Calculations with HSEsol in VASP provide the band gap, electron affinity and ionisation energy of the 11 films with (11-20) faces that contain oxygen gathered in the table below. It should be said that the structures were not relaxed in these calculations but had been relaxed beforehand with PBE.

```
crystal,crystal structure,film,band gap (eV),electron affinity (eV),ionisation energy (eV)
YAlO3(11-20),R-3c,10.6 Å,5.5,2.15,7.65
MgZnO2(11-20),R3m,9.8 Å,3.4,3.41,6.80
InCuO2(11-20),P6_3/mmc,8.4 Å,1.4,4.11,5.54
MgAlGaO4(11-20),R3m,7.9 Å,3.9,3.06,6.98
AlInCu2O4(11-20),P-3m1,7.8 Å,1.5,4.02,5.53
LaInCu2O4(11-20),–,"8 Å, In at the surface",2.7,3.44,6.15
YScO3(11-20),P3m1,7.1 Å,4.2,1.38,5.57
LaAlCu2O4(11-20),–,"8 Å, Al at the surface",3.5,2.86,6.36
LaCuO2(11-20),–,"8 Å, La at the surface",3.6,1.36,4.92
LaYCu2O4(11-20),–,"8 Å, Y at the surface",3.8,1.83,5.61
Mg3SeO2(11-20),P-3m1,9.9 Å,0.6,3.74,4.36
```

Of the crystals listed, YAlO3(11-20) has the largest band gap, 5.5 eV, and Mg3SeO2(11-20) the smallest, at 0.6 eV. The band gap broadly moves against the electron affinity, so that crystals whose electron affinity is larger tend to have a band gap that is smaller. Compare YAlO3(11-20) and LaCuO2(11-20). Although the electron affinity of YAlO3(11-20) is larger (2.15 eV against 1.36 eV), its band gap (5.5 eV) is larger than the 3.6 eV of LaCuO2(11-20).